For 12 crystals of space group P-4m2, the table gives the volume per atom and density as calculated with MACE-MPA-0 in MACE. Only the mean atomic mass is taken directly from the formula.

```
crystal        mean atomic mass (u)  volume per atom (Å³)  density (g/cm³)
MnCo3Ni3Pt                       75                 11.80           10.604
Al2Ga2Sb3P                       74                 27.41            4.465
In2PN                            69                 20.46            5.573
MgHgO2                           64                 15.01            7.106
HfSnO4                           60                 11.51            8.688
MnFe2Co2Ni7                      58                 11.28            8.528
Al4Cu11Ag                        57                 12.87            7.377
Ti2MnAl2FeCu2                    48                 13.20            6.092
Mg2SnP2                          46                 21.28            3.578
ZrTiS4                           45                 19.22            3.850
GeSnO4                           43                 11.08            6.379
KTiCuN2                          36                 16.20            3.660
```

The volume per atom and the density tend to move in opposite directions across the table. A counterexample is MnCo3Ni3Pt, whose volume per atom of 11.80 Å³ is larger than the 11.08 Å³ of GeSnO4, while its density, 10.604 g/cm³, is higher than the 6.379 g/cm³ found for GeSnO4. Although MnCo3Ni3Pt has the larger volume per atom, it is the denser of the two, since its mean atomic mass of 75 u exceeds the 43 u of GeSnO4. The heavier atoms outweigh the extra room they occupy. Also contrary to the tendency, Al2Ga2Sb3P has a larger volume per atom than KTiCuN2, 27.41 Å³ compared with 16.20 Å³, while its density, at 4.465 g/cm³, is higher than the 3.660 g/cm³ found for KTiCuN2. With a mean atomic mass of 74 u against 36 u, the atoms of Al2Ga2Sb3P are heavier than those of KTiCuN2, and this more than offsets the larger volume per atom, making Al2Ga2Sb3P the denser crystal. Averaged over the 3 crystals that contain manganese, the density is 8.408 g/cm³, against 5.631 g/cm³ for the rest. In the table, the highest density belongs to MnCo3Ni3Pt (10.604 g/cm³) and the lowest density to Mg2SnP2 (3.578 g/cm³).